### Volume per atom, density of states near the Fermi level, degree of spin polarisation near the Fermi level and maximum atomic spin moment for a set of crystals of space group Pmm2

For 7 crystals of space group Pmm2, the volume per atom, density of states near the Fermi level, degree of spin polarisation near the Fermi level and maximum atomic spin moment below were computed with PBE using VASP 6.6.1. PBE usually gives volumes slightly larger than measured, and so densities slightly too low.

```
crystal    volume per atom (Å³)  DOS within 0.2 eV of the Fermi level (states/eV per atom)  degree of spin polarisation (%)  max. spin moment of an atom (μB)
CrNi6Mo                    11.5                                                       1.07                             24.7                             1.776
CoNiGe2                    13.1                                                       0.48                             46.0                             0.449
YHf2V                      22.4                                                       1.11                              7.6                             1.659
FeCo7                      10.9                                                       0.97                             66.3                             2.445
Co2NiRh                    11.9                                                       1.03                             42.8                             1.845
Co3Ni3Sn2                  13.0                                                       1.38                             62.0                             1.287
Co2NiRu                    11.7                                                       1.23                              7.8                             1.689
```

Where the volume per atom is larger, the maximum atomic spin moment tends to be smaller. The trend fails for YHf2V against CoNiGe2. With the larger volume per atom (22.4 Å³ against 13.1 Å³), YHf2V has the larger maximum atomic spin moment (1.659 μB against 0.449 μB). The volume per atom hardly separates CoNiGe2 (13.1 Å³) from Co3Ni3Sn2 (13.0 Å³), but the maximum atomic spin moment does: 0.449 μB against 1.287 μB. The volume per atom ranges from 10.9 Å³ for FeCo7 to 22.4 Å³ for YHf2V.